# Crystals that contain oxygen: calculated refractive index at 589 nm, elastic constant C44 and elastic constant C13

Calculations with PBEsol in VASP 6.6.1 provided the refractive index at 589 nm, elastic constant C44 and elastic constant C13 of 10 crystals that contain oxygen, which are listed in the table below.

| crystal | structure | refractive index at 589 nm | C44 (GPa) | C13 (GPa) |
|---|---|---|---|---|
| HfSnPb2O6 | P4/mmm | 2.77 | 75.8 | 98.6 |
| Sr2ZrTiO6 | P4/mmm | 2.54 | 89.8 | 87.3 |
| PbO2 | rutile | 2.49 | 44.0 | 116.3 |
| LiNbO3 | P4mm | 2.40 | 37.9 | 74.9 |
| In2O3 | R-3c | 2.40 | 60.9 | 113.6 |
| LaYAl2O6 | P4/mmm | 2.27 | 153.6 | 126.2 |
| Sr2ZrSnO6 | P4/mmm | 2.19 | 78.4 | 79.7 |
| GeCO4 | I-4 | 1.84 | 48.8 | 53.5 |
| ZnCuO2 | P3m1 | 1.19 | 23.6 | 113.1 |
| RuO2 | rutile | 0.69 | 115.5 | 217.3 |

No clear trend connects the elastic constant C13 with the refractive index at 589 nm among these crystals. The highest refractive index at 589 nm in the table belongs to HfSnPb2O6 (2.77), the lowest to RuO2 (0.69). Not all of these crystals are necessarily accessible in practice. The calculations do not address this, and some exist only on paper.